Crystals of space group P4/nmm: Grüneisen parameter and elastic constant C33

The table below lists the Grüneisen parameter and elastic constant C33 of 17 crystals of space group P4/nmm, all of which were calculated with PET-OMAD-S in UPET.

```
crystal	Grüneisen parameter at 300 K	C33 (GPa)
PbBrF	2.255	41
KMgP	1.285	44
BaICl	1.961	48
SrClF	1.581	74
HfAg	1.763	164
HfGeSe	1.604	193
NaMgSb	1.558	51
BaZnAsF	1.489	68
CsLiSe	1.228	28
SrZnAsF	1.645	73
NaAlSi	1.292	56
TaMo	1.566	320
CaClF	1.696	66
TiAg	1.936	165
HfGeTe	1.643	141
BaBrF	1.849	51
CaZnAsF	1.272	87
```

The elastic constant C33 does not follow the Grüneisen parameter in any obvious pattern across this set of crystals. The crystals SrClF and TaMo show that a similar Grüneisen parameter does not mean a similar elastic constant C33, since their Grüneisen parameter values are 1.581 and 1.566 but their elastic constant C33 values are 74 GPa and 320 GPa.